Elastic constant C11, elastic constant C44 and volume per atom: results for crystals that contain tin

The table below lists elastic constant C11, elastic constant C44 and volume per atom for 13 crystals that contain tin, calculated with PET-OMat-S in UPET 0.3.1.

| crystal | C11 (GPa) | C44 (GPa) | volume per atom (Å³) |
|---|---|---|---|
| Cr4Sn2CN (P-3m1) | 186.3 | 45.51 | 13.0 |
| Ni4CuPdSn2 (R-3m) | 240.5 | 25.10 | 13.7 |
| Mn3Co3Sn2 (P-4m2) | 143.7 | 70.23 | 14.0 |
| Ni3CuAu2Sn6 (P-3m1) | 128.6 | 47.32 | 19.5 |
| AgAu2Sn (P4/mmm) | 91.4 | 21.37 | 19.8 |
| CuPdSn2 (P-3m1) | 102.7 | 43.69 | 20.0 |
| Sc3SnB (Pm-3m) | 199.0 | 60.80 | 20.2 |
| VSnPbC (P3m1) | 105.0 | 21.44 | 21.4 |
| SnSiO4 (F-43m) | 120.3 | 35.21 | 22.7 |
| SiGeSn2 (P-4m2) | 94.6 | 39.35 | 29.0 |
| Si2GeSn2Pb (P3m1) | 87.4 | 25.12 | 29.7 |
| GeSn4Te4S (R3m) | 55.5 | 11.97 | 30.7 |
| Sn5Te4Se (R-3m) | 67.2 | 37.17 | 31.8 |

Elastic constant C11 and volume per atom tend to move in opposite directions: where elastic constant C11 is higher, volume per atom is usually smaller. SnSiO4 and AgAu2Sn do not fit this pattern. Elastic constant C11 is higher for SnSiO4 (120.3 GPa against 91.4 GPa), while its volume per atom is larger (22.7 Å³ against 19.8 Å³). Sc3SnB and Ni3CuAu2Sn6 also break the tendency. Sc3SnB has the higher elastic constant C11 of the two, 199.0 GPa against 128.6 GPa, but its volume per atom of 20.2 Å³ is larger than the 19.5 Å³ of Ni3CuAu2Sn6. Ni4CuPdSn2 has the highest elastic constant C11, 240.5 GPa, and GeSn4Te4S the lowest, 55.5 GPa. Averaged over the 3 crystals that contain germanium, elastic constant C11 is 79.2 GPa. Over the other crystals it is 138.5 GPa.

Whether each of these crystals can actually be made is not settled by calculations of this kind. Some of them exist only on paper.